# The maximum atomic spin moment and degree of spin polarisation near the Fermi level of crystals of three elements

The table below lists the maximum atomic spin moment and degree of spin polarisation near the Fermi level of 10 crystals of three elements. All values were calculated with PBE in CP2K 2026.2. The crystal structures used here were relaxed beforehand with LDA.

```
crystal   structure  max. spin moment of an atom (μB)  degree of spin polarisation (%)
Fe3Ni4Pt     I4/mmm                              2.96                             54.6
ZrTa2Fe      P4/mmm                              1.07                              1.9
ZrCr4N5      I4/mmm                              2.77                             60.3
Fe2SeO        I-4m2                              2.85                             71.5
Fe2Co2Pt       I4mm                              2.85                             44.1
Fe2SiO4       I-42m                              3.71                             99.8
HfTa2Fe      P4/mmm                              1.03                              0.5
Cr2SeO        P-4m2                              3.09                             15.2
CrCuSe2         R3m                              3.23                             87.0
Fe2CoCu        Pmmm                              2.49                             37.9
```

In this table, a higher degree of spin polarisation near the Fermi level mostly goes along with a larger maximum atomic spin moment. One exception is ZrCr4N5 compared with Cr2SeO: its degree of spin polarisation near the Fermi level is higher, 60.3 % against 15.2 %, but its maximum atomic spin moment of 2.77 μB is smaller than the 3.09 μB of Cr2SeO. At 99.8 %, the degree of spin polarisation near the Fermi level of Fe2SiO4 is the highest in this set, while HfTa2Fe has the lowest degree of spin polarisation near the Fermi level, 0.5 %.